For 9 crystals that contain fluorine, the shear modulus and effective electron mass were calculated with PBEsol, using the unnamed plane-wave code. The results are given in the table below.

| crystal | shear modulus (GPa) | electron mass (mₑ) |
|---|---|---|
| H4NF (P6_3mc) | 6 | 0.63 |
| Ba4Cl5F3 (Pm) | 12 | 0.88 |
| Rb2KF3 (C2/c) | 15 | 0.49 |
| Na3ClF2 (C2/c) | 16 | 0.49 |
| Ca2Cl3F (Pmn2_1) | 18 | 0.90 |
| Sr2ClF3 (R3m) | 19 | 0.49 |
| SrGeF6 (Fm-3m) | 21 | 0.66 |
| MgZn3F8 (Immm) | 39 | 0.46 |
| HfNF (half-Heusler) | 84 | 1.07 |

Of the crystals in the table, HfNF has the largest effective electron mass, at 1.07 mₑ, and MgZn3F8 has the smallest, at 0.46 mₑ. The effective electron mass does not follow the shear modulus in any clear way across this set.